For 15 films with (001) faces that contain molybdenum I calculated the surface energy and mean nearest-neighbour distance with MACE-MPA-0, using MACE. The results are in the table.

```
crystal        crystal structure    film  surface energy (J/m²)  mean nearest-neighbour distance (Å)
Mo2C(001)                   Pbcn   7.8 Å                    3.2                               2.0599
AlMoB(001)                  Cmcm   6.2 Å                    2.6                               2.1201
WMoSi4(001)             I4_1/amd   3.9 Å                    2.2                               2.4962
Cr2MoSi6(001)               C222   6.4 Å                    1.7                               2.5130
W2MoSi6(001)                C2/m   8.9 Å                    2.6                               2.5131
Ni4Mo(001)                  I4/m   5.3 Å                    2.7                               2.5233
MoGe(001)                  P2_13  10.0 Å                    1.7                               2.5304
MoSiGe(001)                 Cmcm   4.6 Å                    1.5                               2.5457
MoGe2(001)                  Pnma  12.8 Å                    2.0                               2.6027
W2Mo3(001)                  C2/m   8.1 Å                    3.6                               2.6299
Ti2Mo5(001)                 C2/m  13.9 Å                    3.0                               2.6524
W2Mo5(001)                  C2/m  15.5 Å                    3.4                               2.6705
Al12Mo(001)                 Im-3   7.5 Å                    1.2                               2.6742
W2Mo(001)                 I4/mmm   9.4 Å                    4.0                               2.7100
TaMo2(001)                  Cmcm  11.2 Å                    2.9                               2.7101
```

The surface energy ranges from 1.2 J/m² for Al12Mo(001) to 4.0 J/m² for W2Mo(001). The mean nearest-neighbour distance and the surface energy do not appear to be related in any clear way here. Among the entries, 3 crystals contain germanium. Their mean surface energy is 1.7 J/m², while the others average 2.8 J/m². The mean nearest-neighbour distance is almost equal for W2Mo5(001) and Al12Mo(001), 2.6705 Å against 2.6742 Å, yet the surface energy differs clearly, 3.4 J/m² against 1.2 J/m².